Young's modulus and elastic constant C11 for a set of crystals that contain arsenic

Below are calculated values of Young's modulus and elastic constant C11 for 15 crystals that contain arsenic. The calculations used MACE-MPA-0 in MACE.

```
crystal        structure  Young's modulus (GPa)  C11 (GPa)
Y2Mg3As4           P-43m                   35.7       78.1
KAs2         cubic Laves                   51.6       77.0
K6BiAs            P4/mmm                   14.8       24.9
InBiSbAs             R3m                   32.5       57.8
In5AsP3N             R3m                   70.9      109.2
In5As4P            I-4m2                   58.5       91.9
LaRu3As2          P6/mmm                  190.7      238.1
GaB3As4             P3m1                  116.2      156.8
BeGeAsP              R3m                  103.1      136.1
AsTe           rock salt                   68.5      142.5
GaIn2Sb2As          P3m1                   54.0       79.6
GaCuPtAs            P3m1                   60.3      107.1
Li2TaAsO6             R3                  264.2      275.1
Ga5SbAs2P2           R3m                   84.6      110.4
Al2In3BiAs4          R3m                   44.4       72.4
```

Sorting by Young's modulus roughly sorts by elastic constant C11 in the same direction. The match is not exact. Compare Ga5SbAs2P2 with AsTe. The Young's modulus of Ga5SbAs2P2 is higher, at 84.6 GPa versus 68.5 GPa. Its elastic constant C11, at 110.4 GPa versus 142.5 GPa, is lower all the same. The elastic constant C11 ranges from 24.9 GPa for K6BiAs to 275.1 GPa for Li2TaAsO6. Some of these crystals exist only on paper. The calculations do not tell which of them can be made.